This table collects calculated static permittivity and electronic permittivity for 10 crystals that contain magnesium, obtained with r2SCAN+D4 as implemented in the unnamed plane-wave code.

| crystal | static relative permittivity | electronic relative permittivity |
|---|---|---|
| MgZnCd2Te4 (Pm) | 9 | 6.745 |
| MgCdTe2 (Pmc2_1) | 9 | 5.974 |
| Mg3SeS2 (Cmcm) | 14 | 5.222 |
| Mg6SeS5 (P-62m) | 13 | 5.077 |
| MgZnCd2S4 (Pm) | 8 | 4.935 |
| Mg2GaAgS4 (I-42m) | 7 | 4.779 |
| MgBe2N2 (P-3m1) | 11 | 4.355 |
| MgSe (P6_3mc) | 7 | 4.243 |
| MgGaInO4 (Imma) | 10 | 3.572 |
| SrMg2O3 (Immm) | 14 | 3.273 |

Sorting the entries by electronic permittivity gives no recognizable pattern in the static permittivity. A calculated result does not mean that a crystal can be made. Some entries here exist only on paper.